## Films that contain barium: ionisation energy and band gap

Below are 10 films that contain barium. For each, the table gives ionisation energy and band gap, calculated with PBE0@PBE in GPAW 26.7.0. Before these calculations, the crystal structures had been relaxed with another method, PBE.

```
crystal           crystal structure                     film  ionisation energy (eV)  band gap (eV)
BaCl2(111)                 fluorite                    8.5 Å                     8.5          7.314
BaBrCl(100)                  P4/nmm                   12.3 Å                     8.6          6.720
BaSb2O6(11-20)                P-31m                   10.8 Å                     8.7          4.628
BaHgO2(11-20)                  R-3m                    8.4 Å                     5.9          4.383
BaLaGaO4(100)                  I4mm                    7.9 Å                     6.0          4.300
BaSrS2(001)                       –  12 Å, Ba at the surface                     4.9          3.919
Ba4In2Te2S5(100)             P4/mbm                    8.5 Å                     5.9          3.658
BaSeS(010)                       Cc                    4.9 Å                     6.3          3.497
BaMg2P2(11-20)                P-3m1                    8.8 Å                     4.9          2.851
BaGa2As2(010)                P2_1/c                    5.1 Å                     4.1          1.932
```

Ionisation energy spans from 4.1 eV for BaGa2As2(010) to 8.7 eV for BaSb2O6(11-20). So BaSb2O6(11-20) has the highest ionisation energy and BaGa2As2(010) the lowest ionisation energy. Crystals with a larger band gap mostly have a higher ionisation energy as well. The trend is not strict. Not every crystal fits. BaHgO2(11-20) has a larger band gap than BaSeS(010) (4.383 eV against 3.497 eV), but a lower ionisation energy (5.9 eV against 6.3 eV). Another case goes against the trend. Compare BaCl2(111) with BaSb2O6(11-20). For band gap, BaCl2(111) leads with 7.314 eV, while BaSb2O6(11-20) has 4.628 eV. For ionisation energy, the order does not follow: BaCl2(111) has 8.5 eV, BaSb2O6(11-20) has 8.7 eV, so the value for BaCl2(111) is lower.